The minimum direct gap and effective electron mass of 11 crystals that contain sulfur were computed with GPAW 26.7.0, using LDA, and are shown in the following table. The crystal structures had been relaxed with rVV10 before these calculations. Unlike the other columns, the mean atomic mass is taken from the formula, not from the calculations. These calculations say nothing about whether all of the crystals can be made, and several of them exist only on paper.

```
crystal,structure,minimum direct gap (eV),electron mass (mₑ),mean atomic mass (u)
ZrSn3S8,P-3m1,1.28,0.508,58.65
Ge4TeSe2S,Pm,0.73,0.224,76.02
Sn3Se2S4,P-3m1,0.72,0.334,71.37
Pb4TeSeS2,Pm,0.41,0.236,137.44
Mo2SeS3,P3m1,1.14,0.670,61.18
PTeS2,P1,0.75,0.351,55.67
Mo4Te3Se4S,Pm,0.76,0.677,92.88
WMo3S8,P-6m2,1.40,0.675,60.68
GeSnBi4S8,C2/m,0.51,0.208,91.70
Sn4TeSeS2,Pm,0.69,0.351,93.19
Ge3SnSe2S2,Pm,1.07,0.314,69.83
```

On the whole, a larger minimum direct gap goes together with a larger effective electron mass in this table. The tendency does not hold for ZrSn3S8 and Mo4Te3Se4S. With 1.28 eV against 0.76 eV, ZrSn3S8 has the larger minimum direct gap, but with 0.508 mₑ against 0.677 mₑ, its effective electron mass is smaller.

Ge3SnSe2S2 and Sn4TeSeS2 form a further exception. Of the two, Ge3SnSe2S2 has the larger minimum direct gap, 1.07 eV versus 0.69 eV for Sn4TeSeS2. Its effective electron mass, however, is smaller: 0.314 mₑ for Ge3SnSe2S2 and 0.351 mₑ for Sn4TeSeS2. Although PTeS2 and Mo4Te3Se4S agree closely in minimum direct gap (0.75 eV, 0.76 eV), they differ clearly in effective electron mass (0.351 mₑ, 0.677 mₑ). The 3 crystals that contain molybdenum have a mean effective electron mass of 0.674 mₑ. For the others, the mean is 0.316 mₑ.